The table lists the calculated formation energy and volume per atom of 12 crystals of space group Pm that contain silicon, obtained with PBEsol in Quantum ESPRESSO 7.5.

| crystal | formation energy (eV/atom) | volume per atom (Å³) |
|---|---|---|
| Si3Ge3Sb8 | 0.33 | 31.892 |
| Zr2TiPdSi4 | -0.73 | 15.812 |
| Mo4SiGe7 | -0.29 | 15.238 |
| Pd3PtSi3Ge | -0.62 | 14.949 |
| Ni2Pt2SiGe3 | -0.50 | 14.347 |
| TiPd2IrSi4 | -0.55 | 14.096 |
| CoPd3Si3Ge | -0.57 | 14.052 |
| W2Mo2Si5Ge3 | -0.36 | 13.878 |
| TiNi2PtSi4 | -0.54 | 13.536 |
| CoNi2PtSi4 | -0.64 | 12.464 |
| HfSi3Ge2N8 | -0.86 | 11.982 |
| SiC2N4 | 0.08 | 7.443 |

Of the crystals listed, Si3Ge3Sb8 has the largest volume per atom (31.892 Å³) and SiC2N4 the smallest volume per atom (7.443 Å³). Here volume per atom gives no clear indication of formation energy.